Listed below are 12 germanium-doped crystals that contain silicon and their change in volume per atom, substitution energy and distance to the site's neighbours, each computed in UPET with PET-MAD-S 1.6.

```
crystal     crystal structure                      defect  change in volume (%)  substitution energy (eV)  mean distance to neighbours (Å)
ZnSiN2                    R3m  Ge-doped, cell of 28 atoms                  1.45                     1.991                           1.7601
Zn2Si2As3P                 C2  Ge-doped, cell of 32 atoms                  1.13                     1.409                           2.3706
SiSn                     Ama2  Ge-doped, cell of 32 atoms                  0.34                    -0.299                           2.5025
CaSi                     Cmcm  Ge-doped, cell of 32 atoms                  0.25                    -0.291                           2.5186
Be4NiSi                 F-43m  Ge-doped, cell of 48 atoms                  0.88                     0.646                           2.5254
Pd2Si                   P-62m  Ge-doped, cell of 27 atoms                  0.88                     0.702                           2.5260
MgCuSi                  P-62m  Ge-doped, cell of 27 atoms                  0.73                    -0.067                           2.6339
AlW2Si3                  P4mm  Ge-doped, cell of 24 atoms                  0.66                     0.630                           2.6797
ZrTiSi2                Pmn2_1  Ge-doped, cell of 32 atoms                  0.43                     0.349                           2.6838
ZnSiSb2                   R3m  Ge-doped, cell of 52 atoms                  0.28                    -0.228                           2.7237
Ti5Si3               P6_3/mcm  Ge-doped, cell of 32 atoms                  0.34                     0.138                           2.7424
Y5Si3                P6_3/mcm  Ge-doped, cell of 32 atoms                  0.15                    -0.380                           3.2257
```

In general, the change in volume per atom is larger where the substitution energy is higher. This does not hold for Ge-doped ZrTiSi2 compared with Ge-doped MgCuSi. With a higher substitution energy, 0.349 eV versus -0.067 eV, Ge-doped ZrTiSi2 nonetheless has a smaller change in volume per atom, 0.43 % versus 0.73 %. The mean change in volume per atom is 0.95 % among the 3 crystals that contain zinc and 0.52 % among those that do not. The defects are neutral, and their energies refer to atoms exchanged with the pure elements.